Using UPET with PET-MAD-S 1.6, we calculated the volume per atom and density for 18 crystals of space group R-3m that contain germanium. The table shows what came out. The column with the mean atomic mass needs no calculation, since the formula fixes it.

```
crystal   mean atomic mass (u)  volume per atom (Å³)  density (g/cm³)
ZnGeS2                   50.53                18.020             4.66
Ge2TeS                   76.23                23.252             5.44
ZnGeN2                   41.51                 9.489             7.26
Si3Ge2                   45.90                21.143             3.61
Ge5SnN8                  42.42                10.463             6.73
Si3Ge3N8                 29.59                 9.031             5.44
Ga2GeTe4                103.21                26.986             6.35
CaGeN2                   35.18                17.804             3.28
Ge2C3                    36.26                10.810             5.57
CaGe2                    61.78                23.475             4.37
GePb                    139.91                29.019             8.01
GeSn                     95.67                29.038             5.47
Ti2Ge                    56.12                18.055             5.16
MoGeO2                   50.14                11.713             7.11
Cu5Ge2                   66.14                13.389             8.20
ZrTiGe2                  71.09                18.768             6.29
Si5GeN8                  23.22                 8.500             4.54
SiGe3                    61.49                22.150             4.61
```

The largest volume per atom belongs to GeSn (29.038 Å³). The smallest volume per atom belongs to Si5GeN8 (8.500 Å³). The mean atomic mass and the volume per atom mostly rise together here. Not every pair fits. Cu5Ge2 has a mean atomic mass of 66.14 u and Si3Ge2 one of 45.90 u, so the mean atomic mass of Cu5Ge2 is higher, but the volume per atom of Cu5Ge2 is smaller: 13.389 Å³, compared with 21.143 Å³ for Si3Ge2. Taking only the 5 crystals that contain nitrogen, we get a mean volume per atom of 11.057 Å³. The other crystals give 20.448 Å³.